The table collects calculated maximum atomic spin moment and density of states near the Fermi level for 6 crystals of space group Cmmm. The method was LDA, and the program VASP 6.6.1. Before these calculations, the structures were relaxed with PBE. Note the difference in kind: the mean atomic mass comes from the formula, not from the calculations.

| crystal | mean atomic mass (u) | max. spin moment of an atom (μB) | DOS within 0.2 eV of the Fermi level (states/eV per atom) |
|---|---|---|---|
| CrCuF4 | 31.92 | 2.9 | 0.352 |
| TaMn | 117.94 | 0.5 | 1.122 |
| Fe3Co | 56.62 | 2.4 | 1.016 |
| TaMoO4 | 56.82 | 1.1 | 0.716 |
| NbVO4 | 34.64 | 1.5 | 0.638 |
| NbCrO4 | 34.82 | 2.7 | 0.223 |

There is a tendency for mean atomic mass and maximum atomic spin moment to run in opposite directions: a higher mean atomic mass generally comes with a smaller maximum atomic spin moment. Compare Fe3Co with NbVO4. The mean atomic mass of Fe3Co is 56.62 u, that of NbVO4 34.64 u, and yet the maximum atomic spin moment of Fe3Co (2.4 μB) is larger than that of NbVO4 (1.5 μB). No crystal in the table exceeds CrCuF4 in maximum atomic spin moment, which reaches 2.9 μB there, and none falls below TaMn, at 0.5 μB. Compare Fe3Co and TaMoO4. Their mean atomic mass is almost equal, at 56.62 u and 56.82 u, whereas the maximum atomic spin moment is 2.4 μB for the one and 1.1 μB for the other.